Collected below are 8 point defects in crystals that contain indium and their change in volume per atom and distance to the site's neighbours, each value the result of a PET-MAD-S 1.6 calculation in UPET 0.3.1.

| crystal | crystal structure | defect | change in volume (%) | mean distance to neighbours (Å) |
|---|---|---|---|---|
| AlIn2As3 | I-4m2 | Ga-doped, cell of 30 atoms | 0.0 | 2.496 |
| In2O3 | R-3c | 12.5% Sn | -0.1 | 2.114 |
| AlInAs2 | P-3m1 | Zn-doped, cell of 36 atoms | 0.1 | 2.669 |
| InAs | I-4m2 | 6.25% S, −1% biaxial strain in the (001) plane | -0.1 | 2.682 |
| AlIn2N3 | Cm | 25% Si | -1.2 | 1.827 |
| GaInSbP | Pmm2 | 12.5% Ge | -1.7 | 2.518 |
| Ga3In2Sb5 | R3m | 20% Ge | -4.8 | 2.584 |
| In2SbP | P3m1 | 11.1% S | -1.3 | 2.670 |

Zn-doped AlInAs2 tops the list for change in volume per atom with 0.1 %, while Ga3In2Sb5 with 20% Ge comes last with -4.8 %. As for distance to the site's neighbours and change in volume per atom, the table gives no sign that one tracks the other. For change in volume per atom, the 3 crystals that contain antimony average -2.6 %, against -0.3 % for the others.